Outward shift of the neighbours and maximum shift of a host atom across point defects in crystals that contain potassium

What this table holds is the outward shift of the neighbours and maximum shift of a host atom of 7 point defects in crystals that contain potassium. None of it is measured: every value comes from SevenNet-l3i5+D3(BJ) calculations run in SevenNet.

| crystal | crystal structure | defect | mean outward shift of neighbours (Å) | max. shift of a host atom (Å) |
|---|---|---|---|---|
| KLiAgI3 | Pmm2 | K-on-Ag antisite, cell of 24 atoms | 0.383 | 0.55 |
| K3Nb3B2O12 | P-62m | B vacancy, cell of 39 atoms | 0.245 | 0.48 |
| KCaCO3F | P-6m2 | K vacancy, cell of 27 atoms | 0.125 | 0.27 |
| KNaI2 | R-3m | K-on-Na antisite, cell of 28 atoms | 0.169 | 0.18 |
| KInS2 | R-3m | K vacancy, cell of 27 atoms | 0.009 | 0.12 |
| KNbO3 | Amm2 | K vacancy, cell of 29 atoms | 0.025 | 0.04 |
| K2TaNbO6 | P4/mmm | Nb-on-Ta antisite, cell of 40 atoms | 0.009 | 0.01 |

The outward shift of the neighbours and the maximum shift of a host atom go the same way on the whole, in that the larger the one, the larger the other, as a rule rather than without fail. An exception is the K-on-Na antisite in KNaI2: its outward shift of the neighbours is larger than that of the K vacancy in KCaCO3F (0.169 Å against 0.125 Å), yet its maximum shift of a host atom is smaller (0.18 Å against 0.27 Å).